## Calculated band gap and mean nearest-neighbour distance for crystals that contain oxygen

For this exercise we calculated the band gap and mean nearest-neighbour distance of 10 crystals that contain oxygen with PBE, using VASP, and collected the results in the table.

```
crystal,structure,band gap (eV),mean nearest-neighbour distance (Å)
GaFeO3,cubic perovskite,0.00,2.0229
Ga2InCuO4,P-6m2,0.00,2.0010
ScBO3,Pmmn,3.32,1.4843
Mg2SiGeO6,Cm,3.17,1.8293
LiZnAsO4,I-4,2.99,1.8075
CsKSnH6O6,R3,3.41,1.3166
HgIrO3,Cmcm,0.00,2.1033
Mg8ZnCdO10,P2/m,2.70,2.1310
Li2CO3,P6_3/mmc,3.98,1.6230
InP3O9,Cc,4.37,1.5720
```

The mean nearest-neighbour distance is largest for Mg8ZnCdO10, at 2.1310 Å, and smallest for CsKSnH6O6, at 1.3166 Å. Compare the mean nearest-neighbour distance with the band gap: where the first is larger, the second is usually smaller. Mg8ZnCdO10 and GaFeO3 go against this. The mean nearest-neighbour distance is larger for Mg8ZnCdO10 (2.1310 Å) than for GaFeO3 (2.0229 Å), whereas the band gap of Mg8ZnCdO10, 2.70 eV, is larger than that of GaFeO3, 0.00 eV. HgIrO3 (2.1033 Å) and Mg8ZnCdO10 (2.1310 Å) are close in mean nearest-neighbour distance, yet they stand well apart in band gap, at 0.00 eV and 2.70 eV. Band gaps from PBE tend to come out smaller than measured values.